## Calculated outward shift of the neighbours and density of states near the Fermi level of boron vacancies

Listed here are the outward shift of the neighbours and density of states near the Fermi level of 8 boron vacancies. Each value was computed with PBE in VASP.

| crystal | crystal structure | defect | mean outward shift of neighbours (Å) | DOS within 0.4 eV of the Fermi level (states/eV per atom) |
|---|---|---|---|---|
| Ni2B | I4/mcm | B vacancy, cell of 23 atoms | 0.003 | 0.746 |
| VB2 | P6/mmm | B vacancy, cell of 23 atoms | -0.040 | 0.378 |
| NaPt3B | P6/mmm | B vacancy, cell of 29 atoms | -0.040 | 0.367 |
| MoB2 | P6_3/mmc | B vacancy (site 3 of 3), cell of 47 atoms | -0.067 | 0.304 |
| ScVB4 | Pmmm | B vacancy (site 1 of 2), cell of 23 atoms | 0.021 | 0.297 |
| CrWB8 | C2/m | B vacancy (site 1 of 4), cell of 29 atoms | 0.042 | 0.260 |
| MgHgB4C4 | P2/m | B vacancy (site 2 of 2), cell of 39 atoms | 0.178 | 0.246 |
| TaAlB4 | Pmmm | B vacancy (site 1 of 2), cell of 23 atoms | 0.052 | 0.147 |

Crystals with a larger outward shift of the neighbours mostly have a lower density of states near the Fermi level. The B vacancy in Ni2B and the B vacancy in MoB2 go against this. The outward shift of the neighbours of the B vacancy in Ni2B is larger, 0.003 Å against -0.067 Å. Yet its density of states near the Fermi level is higher, 0.746 states/eV per atom against 0.304 states/eV per atom. At 0.178 Å, the outward shift of the neighbours of the B vacancy in MgHgB4C4 is the largest here. The outward shift of the neighbours of the B vacancy in MoB2, -0.067 Å, is the smallest.